### Volume per atom, formation energy and net spin moment per atom outside the frozen 4f shells across crystals that contain samarium

We calculated the volume per atom, formation energy and net spin moment per atom outside the frozen 4f shells of 13 crystals that contain samarium. The method was PBE+U, and the runs were done in VASP 6.6.1. The mean atomic mass is given by the composition. The calculations do not produce it.

| crystal | structure | volume per atom (Å³) | mean atomic mass (u) | formation energy (eV/atom) | net moment per atom, without frozen 4f (μB) |
|---|---|---|---|---|---|
| SmV4Ni3O12 | C2/m | 10.4 | 36 | -2.252 | 0.1 |
| SmGdIr2B8 | I4/mmm | 11.3 | 65 | -0.615 | 0.6 |
| SmNiO3 | Pnma | 11.4 | 51 | -2.469 | 0.2 |
| Sm2Mn2O7 | Fd-3m | 12.0 | 48 | -2.824 | 0.5 |
| Sm2MnRhO6 | P2_1/c | 12.1 | 55 | -2.761 | 0.4 |
| Sm2CoPtO6 | P2_1/c | 12.3 | 65 | -2.553 | 0.3 |
| SmCrTeO6 | P-31c | 13.2 | 47 | -2.527 | 0.3 |
| SmEuCo10 | Pmmm | 14.2 | 74 | 0.024 | 0.7 |
| SmVPb2O6 | C2/c | 14.3 | 71 | -2.349 | 0.0 |
| Sm2Gd3Si10 | P6/mmm | 19.8 | 70 | -0.533 | 0.5 |
| Li2SmEuSi3 | Cmcm | 20.2 | 57 | -0.505 | 0.0 |
| SmEu2Ru6Sn5 | Immm | 21.2 | 118 | -0.209 | 0.9 |
| Sm4EuZn3Be2 | P4/mmm | 23.6 | 97 | -0.072 | 0.7 |

In the table, SmEuCo10 has the highest formation energy. That value is 0.024 eV/atom. At the other end sits Sm2Mn2O7, with -2.824 eV/atom. The formation energy and the mean atomic mass tend to move together. A higher formation energy usually comes with a higher mean atomic mass. There can be exceptions. SmV4Ni3O12 and Sm2MnRhO6 break the pattern. The formation energy of SmV4Ni3O12 is higher: -2.252 eV/atom against -2.761 eV/atom. But its mean atomic mass is lower: 36 u against 55 u. Here is another exception. Li2SmEuSi3 has the higher formation energy, -0.505 eV/atom against -2.349 eV/atom for SmVPb2O6. Still, its mean atomic mass is lower: 57 u against 71 u. Now split the table. 7 crystals contain oxygen. Their mean formation energy is -2.534 eV/atom. The others average -0.318 eV/atom.